The table lists maximum zone-centre phonon frequency without LO shift and mean nearest-neighbour distance for 14 crystals of three elements. I calculated every value with PET-OMat-S, running UPET.

```
crystal	structure	max. phonon at Γ, no LO shift (cm⁻¹)	mean nearest-neighbour distance (Å)
NiAg2Pd	Pmmm	200	2.7351
AlCuPt	half-Heusler	257	2.5374
Nb3AsP2	Cc	374	2.5521
Ti3P2S3	P-62m	406	2.4430
Ta2NbP3	P-6	406	2.4366
MgBe2P2	P-3m1	503	2.3039
Zr5TiN6	C2/m	515	2.2446
MnPdO2	R-3m	539	2.0160
V2MoN3	Immm	560	2.0696
WGeO4	P4/mmm	583	2.1381
YNbC2	R-3m	646	2.3252
PTe3H	R-3	669	2.3683
YAl7N8	P4/mmm	862	1.9805
Ti3VO8	Cm	877	1.8403
```

On the whole, the mean nearest-neighbour distance falls as the maximum zone-centre phonon frequency without LO shift rises in this table. PTe3H and MnPdO2 go the other way. The maximum zone-centre phonon frequency without LO shift is 669 cm⁻¹ for PTe3H and 539 cm⁻¹ for MnPdO2, so higher for PTe3H, but the mean nearest-neighbour distance of PTe3H is larger, 2.3683 Å against 2.0160 Å. The same goes for YNbC2 compared with Zr5TiN6. Its maximum zone-centre phonon frequency without LO shift is higher, 646 cm⁻¹ versus 515 cm⁻¹, but its mean nearest-neighbour distance, at 2.3252 Å, is larger than the 2.2446 Å of Zr5TiN6. Of all the crystals here, NiAg2Pd has the largest mean nearest-neighbour distance (2.7351 Å) and Ti3VO8 the smallest (1.8403 Å).